All values in the table are calculated results: the maximum gap near the Fermi level, distance to the site's neighbours and change in volume per atom of 11 point defects in crystals that contain germanium, obtained with PBEsol in CP2K.

```
crystal	crystal structure	defect	max. gap near the Fermi level (eV)	mean distance to neighbours (Å)	change in volume (%)
Si4Ge5Sn	Cm	Al-doped, cell of 30 atoms	0.21	2.48	0.65
Ca2Ge	Pnma	12.5% As	0.28	3.24	-0.53
Ge	P4_32_12	Si-doped, cell of 24 atoms	0.29	2.47	-0.66
SiGe	zinc blende	3.7% Ga	0.39	2.43	0.21
Si5Ge	Imm2	10% As	0.40	2.45	0.81
CsGeI3	R3m	16.7% S	0.59	2.36	-10.03
ZrSiGeSnO8	Pm	6.25% N	0.78	2.02	0.93
Si7GeC8	P3m1	14.3% Ga	0.85	2.00	2.33
Ge3N4	P6_3/m	12.5% O	0.89	1.96	4.23
SiGe3O8	P2/m	6.25% Cl	1.09	2.36	10.61
Sr2GeO4	Ama2	Ba-doped, cell of 28 atoms	3.11	2.57	2.17
```

- The maximum gap near the Fermi level ranges from 0.21 eV for Al-doped Si4Ge5Sn up to 3.11 eV for Ba-doped Sr2GeO4.
- In general, the change in volume per atom and the maximum gap near the Fermi level go up together, although not in every case.
- This does not hold for Al-doped Si4Ge5Sn and CsGeI3 with 16.7% S, though: the change in volume per atom of Al-doped Si4Ge5Sn is larger (0.65 % compared with -10.03 %), yet its maximum gap near the Fermi level is smaller than that of CsGeI3 with 16.7% S (0.21 eV compared with 0.59 eV).
- For the 3 crystals in the table that contain oxygen, the mean maximum gap near the Fermi level comes to 1.66 eV. For all the others it is 0.49 eV.